### Young's modulus and Debye temperature of crystals of three elements

The Young's modulus and Debye temperature given here for 18 crystals of three elements were calculated, with MACE-MPA-0 as the method and MACE as the code.

\begin{tabular}{lrrr}
\hline
crystal & structure & Young's modulus (GPa) & elastic Debye temperature (K) \\
\hline
CdCoAs & P4/nmm & 29 & 148 \\
Na5InSe4 & P2\_1/m & 24 & 182 \\
Au2PtIr & P-6m2 & 117 & 193 \\
Cu2PdSn & P2\_1/m & 84 & 242 \\
TiNbRu4 & F-43m & 130 & 295 \\
TaVW2 & P4/mmm & 244 & 320 \\
MnSnN2 & C2/m & 107 & 348 \\
Al2CuRh & P2/m & 151 & 408 \\
V2NiS4 & C2/m & 118 & 429 \\
CoNi4Cu & Cm & 215 & 453 \\
IrRuO4 & I4\_1md & 222 & 455 \\
Ni7PtSi8 & Cm & 186 & 460 \\
Ni4Si3Ge & P2\_1 & 182 & 469 \\
LuGaO3 & cubic perovskite & 235 & 478 \\
ScNbO4 & Pmc2\_1 & 183 & 561 \\
TaCrC2 & R-3m & 391 & 582 \\
V3CN2 & Amm2 & 211 & 588 \\
CdSiO3 & R-3c & 276 & 632 \\
\hline
\end{tabular}

Of all entries, CdSiO3 has the highest Debye temperature (632 K), while CdCoAs has the lowest (148 K). The Young's modulus and the Debye temperature broadly follow each other in this table: where one is higher, the other is mostly higher. An example that does not fit is TaVW2, whose Young's modulus (244 GPa) is higher than that of Ni4Si3Ge (182 GPa), although its Debye temperature (320 K) is lower than that of Ni4Si3Ge (469 K). Although the Young's modulus of Au2PtIr (117 GPa) is close to that of V2NiS4 (118 GPa), their Debye temperature differs clearly, 193 K for Au2PtIr and 429 K for V2NiS4. If we take only the 4 crystals that contain oxygen, the mean Debye temperature is 532 K, compared with 366 K for the remaining ones.